Selected crystals with the antifluorite structure: calculated lattice parameter a and Poisson's ratio

The table lists the lattice parameter a and Poisson's ratio of 8 crystals with the antifluorite structure, calculated with MACE-MPA-0 in MACE 0.3.16.

| crystal | a (Å) | Poisson's ratio |
|---|---|---|
| Co2P | 5.15 | 0.291 |
| Al2Ni | 5.67 | 0.294 |
| Rh2P | 5.52 | 0.311 |
| Ir2P | 5.55 | 0.317 |
| Pd2Si | 5.73 | 0.354 |
| Ga2Pt | 6.01 | 0.412 |
| Rh2Bi | 6.20 | 0.425 |
| Zn2Pt | 5.96 | 0.436 |

Extremes of Poisson's ratio: maximum 0.436 (Zn2Pt), minimum 0.291 (Co2P). Crystals with a larger lattice parameter a tend to have a higher Poisson's ratio. A deviation: Al2Ni has lattice parameter a 5.67 Å and Poisson's ratio 0.294, while Rh2P has lattice parameter a 5.52 Å and Poisson's ratio 0.311. Although the lattice parameter a of Al2Ni is larger, its Poisson's ratio is lower.